Computed elastic constant C12, Young's modulus, mean nearest-neighbour distance and minimum direct gap for a set of crystals that contain yttrium

The following data cover 14 crystals that contain yttrium. For each crystal they give the elastic constant C12, Young's modulus, mean nearest-neighbour distance and minimum direct gap, calculated with r2SCAN in VASP 6.6.1.

| crystal | C12 (GPa) | Young's modulus (GPa) | mean nearest-neighbour distance (Å) | minimum direct gap (eV) |
|---|---|---|---|---|
| YBr3 (ReO3 type) | 6.6 | 39.68 | 2.781 | 4.133 |
| Y2CdSe4 (spinel) | 49.4 | 53.18 | 2.726 | 1.084 |
| YAgO2 (R-3m) | 62.6 | 84.72 | 2.112 | 3.509 |
| Y2CuAgO4 (P-6m2) | 65.5 | 90.80 | 2.022 | 2.718 |
| YPdSb (half-Heusler) | 66.6 | 122.53 | 2.848 | 1.162 |
| YNiBi (half-Heusler) | 40.9 | 134.54 | 2.796 | 0.872 |
| Ba2YBiO6 (Fm-3m) | 64.7 | 189.48 | 2.296 | 2.775 |
| YScO3 (R-3) | 145.0 | 191.28 | 2.117 | 5.123 |
| Ba2YNbO6 (Fm-3m) | 75.1 | 214.09 | 2.219 | 3.523 |
| Ba2YTaO6 (Fm-3m) | 75.6 | 220.39 | 2.220 | 3.977 |
| YSc2InN4 (R-3m) | 109.0 | 305.10 | 2.302 | 1.960 |
| YN (rock salt) | 87.2 | 308.23 | 2.448 | 1.004 |
| YSc2AlN4 (R-3m) | 132.3 | 328.44 | 2.230 | 1.694 |
| YSc4N5 (I4/m) | 98.0 | 367.00 | 2.230 | 1.023 |

Where the elastic constant C12 is higher, the Young's modulus is usually higher as well. A counterexample is found in YScO3 and YN. With 145.0 GPa against 87.2 GPa, YScO3 has the higher elastic constant C12. With 191.28 GPa against 308.23 GPa, its Young's modulus is still lower than that of YN. The tendency also fails for YAgO2 and YNiBi. Of the two, YAgO2 has the higher elastic constant C12, at 62.6 GPa, while YNiBi has 40.9 GPa. The Young's modulus of YAgO2, at 84.72 GPa, is lower than that of YNiBi, at 134.54 GPa. The 4 crystals that contain nitrogen have a mean Young's modulus of 327.19 GPa. The remaining crystals average 134.07 GPa. The Young's modulus ranges from 39.68 GPa for YBr3 to 367.00 GPa for YSc4N5. The calculations do not establish that all of these crystals can be made. Several exist only as theoretical structures.